## Band gaps for a set of crystals of space group I-43m that contain sulfur

The band gaps were calculated for 9 crystals of space group I-43m that contain sulfur. The method is PBEsol. The program is Quantum ESPRESSO. Note on the mean atomic mass: it is taken from the formula. It was not calculated.

| crystal | band gap (eV) | mean atomic mass (u) |
|---|---|---|
| VTl3S4 | 1.856 | 99.04 |
| Cu12As4S13 | 0.000 | 51.00 |
| Na3TaS4 | 2.130 | 47.27 |
| K3SbS4 | 2.138 | 45.91 |
| Na3SbS4 | 1.831 | 39.87 |
| Na3NbS4 | 1.743 | 36.26 |
| Na3AsS4 | 1.355 | 34.02 |
| Li3SbS4 | 1.673 | 33.85 |
| Na3PS4 | 2.125 | 28.52 |

The mean atomic mass varies without a clear pattern as the band gap changes. Consider Na3PS4 2.125 eV, Na3AsS4 1.355 eV, Na3SbS4 1.831 eV. One element goes down a group from each crystal to the next. The band gap does not change in one direction.